The table lists the band gap, density and lattice parameter a of 18 crystals with the cubic perovskite structure, calculated with r2SCAN+rVV10 in VASP. Unlike the other columns, the mean atomic mass is determined by the composition alone and does not come from the calculations.

```
crystal	band gap (eV)	density (g/cm³)	mean atomic mass (u)	a (Å)
CsCaBr3	5.1	3.8	83	5.67
CsCaF3	8.0	4.2	46	4.50
VAlO3	0.0	4.5	25	3.59
SrTiO3	2.3	5.1	37	3.90
CsCdF3	4.1	5.6	60	4.46
TiSnO3	1.3	6.0	43	3.91
LaAlO3	4.0	6.6	43	3.78
LaFeTe3	0.0	6.7	116	5.23
BaGeO3	0.0	7.2	52	3.91
BaRuO3	0.0	7.3	57	4.03
LaAgO3	0.0	7.4	59	4.05
FeBiTe3	0.0	7.8	130	5.16
PbZrO3	2.8	8.0	69	4.15
PbTiO3	1.9	8.4	61	3.92
MnBiO3	0.0	9.0	62	3.86
MoPbO3	0.0	9.2	70	3.99
BaWO3	0.0	9.3	74	4.04
RuBiO3	0.0	9.7	72	3.94
```

Of all entries, CsCaBr3 has the largest lattice parameter a, at 5.67 Å, and VAlO3 the smallest, at 3.59 Å. Crystals with a higher mean atomic mass tend to have a larger lattice parameter a as well. Against this tendency, the lattice parameter a of RuBiO3 (3.94 Å) is smaller than that of CsCaF3 (4.50 Å), even though the mean atomic mass of RuBiO3 (72 u) is higher than that of CsCaF3 (46 u). When the table is divided into the 13 crystals that contain oxygen and the rest, mean values of the lattice parameter a of 3.93 Å and 5.00 Å are found.